We calculated the volume per atom and formation energy of 13 crystals of two elements with OFR2, using VASP, and collect the values below. Unlike the other columns, the mean atomic mass comes from the formula and not from the calculations.

```
crystal          mean atomic mass (u)  volume per atom (Å³)  formation energy (eV/atom)
CoSi (P2_13)                       44                10.501                     −0.5812
Al2Ru (P4/mmm)                     52                16.560                     −0.5033
AlP (NiAs type)                    29                15.982                     −0.4060
Ti3Sn (Pm-3n)                      66                17.557                     −0.3116
V3Co (Pm-3n)                       53                12.164                     −0.2149
Al2Cu (I4/mcm)                     39                14.321                     −0.1587
W2N (P-31m)                       127                12.241                     −0.1288
HgS (rock salt)                   116                20.682                     −0.0949
Nb7Mo (I4/mmm)                     93                17.329                     −0.0320
In3Au (Fm-3m)                     135                23.091                      0.0142
IrW7 (Pm-3)                       185                15.676                      0.0305
V3Cu (Pm-3n)                       54                12.692                      0.0360
WAs2 (Pa-3)                       111                19.469                      0.5419
```

Of all entries, WAs2 has the highest formation energy, 0.5419 eV/atom, and CoSi the lowest, −0.5812 eV/atom. Crystals with a higher mean atomic mass mostly have a higher formation energy as well. W2N and V3Cu go against this tendency. W2N has the higher mean atomic mass (127 u against 54 u), yet its formation energy, −0.1288 eV/atom, is lower than that of V3Cu, 0.0360 eV/atom. Among the 3 crystals that contain tungsten, the formation energy averages 0.1479 eV/atom. Outside this group the average is −0.2252 eV/atom.